**Transverse speed of sound, mean nearest-neighbour distance and formation energy across a set of crystals that contain yttrium**

The table lists the transverse speed of sound, mean nearest-neighbour distance and formation energy of 10 crystals that contain yttrium, all calculated with PBEsol in VASP 6.6.1.

| crystal | structure | transverse speed of sound (km/s) | mean nearest-neighbour distance (Å) | formation energy (eV/atom) |
|---|---|---|---|---|
| SrYPb6 | Fm-3m | 1.295 | 3.4420 | -0.37 |
| Y3Zn2Cu | P4/mmm | 2.385 | 3.0055 | -0.31 |
| YTlSe2 | R-3m | 1.967 | 2.9510 | -1.37 |
| LaYCl6 | P-6 | 2.328 | 2.8340 | -2.41 |
| YSc3Ni4Bi4 | P-43m | 2.558 | 2.6810 | -0.69 |
| Y6GaInC2 | Fm-3m | 3.512 | 2.6184 | -0.55 |
| Y4MgZnS8 | F-43m | 2.708 | 2.5018 | -1.81 |
| Y2Sc3N5 | Immm | 5.278 | 2.2749 | -1.94 |
| Y2ScAlO6 | P4/mmm | 4.683 | 2.0285 | -3.22 |
| Li2LuYF8 | I-4 | 2.551 | 1.9460 | -3.76 |

Crystals with a higher transverse speed of sound tend to have a smaller mean nearest-neighbour distance, though not in every case. The trend fails for Y6GaInC2 and Li2LuYF8. Y6GaInC2 leads in transverse speed of sound, 3.512 km/s to 2.551 km/s, and yet its mean nearest-neighbour distance of 2.6184 Å is larger than the 1.9460 Å of Li2LuYF8. The 3 crystals that contain scandium have a mean transverse speed of sound of 4.173 km/s. For the others it is 2.392 km/s.